Below are calculated values of electron affinity, band gap and ionisation energy for 8 films with (110) faces. The calculations used PBEsol in Quantum ESPRESSO 7.5.

```
crystal           crystal structure    film  electron affinity (eV)  band gap (eV)  ionisation energy (eV)
Sc2GaN3(110)                 I4/mmm   8.8 Å                     2.9           1.06                     3.9
GaAs(110)               zinc blende   8.0 Å                     4.0           0.93                     5.0
SnS(110)                       Pnma   3.8 Å                     4.3           0.86                     5.2
ZnSe(110)               zinc blende   6.0 Å                     3.7           1.93                     5.7
BiVO4(110)                 I4_1/amd   7.7 Å                     5.3           2.24                     7.5
Rb4HCl3(110)                 P4/mmm   6.5 Å                     0.9           3.03                     4.0
CdSe(110)               zinc blende   6.5 Å                     4.2           1.44                     5.6
Cs2TiBr2Cl4(110)               Imm2  12.0 Å                     4.4           1.78                     6.2
```

BiVO4(110) has the highest ionisation energy in the table, at 7.5 eV. Sc2GaN3(110) has the lowest, at 3.9 eV. In this table, the ionisation energy tends to be higher where the electron affinity is larger. Compare SnS(110) with ZnSe(110). The electron affinity of SnS(110) is larger, at 4.3 eV versus 3.7 eV. Its ionisation energy, at 5.2 eV versus 5.7 eV, is lower all the same.